The table below lists the surface energy, band gap and mean nearest-neighbour distance of 8 films that contain indium, all calculated with PBEsol in Quantum ESPRESSO.

| crystal | crystal structure | film | surface energy (J/m²) | band gap (eV) | mean nearest-neighbour distance (Å) |
|---|---|---|---|---|---|
| Sc2AlIn2N5(100) | C2/m | 4.6 Å | 2.5 | 0.00 | 2.073 |
| ScAl2In3N6(010) | C2/m | 14.1 Å | 2.3 | 0.00 | 2.086 |
| Sc3InN4(100) | I4/mmm | 6.8 Å | 1.2 | 1.29 | 2.198 |
| In2Si2O7(110) | C2/m | 5.2 Å | 1.0 | 2.14 | 1.722 |
| In4Au(110) | Ccce | 5.6 Å | 0.6 | 0.00 | 2.781 |
| In2CdSe4(101) | I-42m | 10.4 Å | 0.5 | 1.01 | 2.541 |
| In5Sb2As3(11-20) | R3m | 4.4 Å | 0.4 | 1.30 | 2.635 |
| GaInSb2(11-20) | P3m1 | 4.5 Å | 0.4 | 1.26 | 2.647 |

Crystals with a larger mean nearest-neighbour distance tend, on the whole, to have a lower surface energy. Compare ScAl2In3N6(010) with In2Si2O7(110): ScAl2In3N6(010) has the larger mean nearest-neighbour distance, 2.086 Å as against 1.722 Å, and yet its surface energy (2.3 J/m²) is higher than that of In2Si2O7(110) (1.0 J/m²). Taking the 3 crystals that contain scandium on their own, we find a mean surface energy of 2.0 J/m². For the remainder the mean is 0.6 J/m².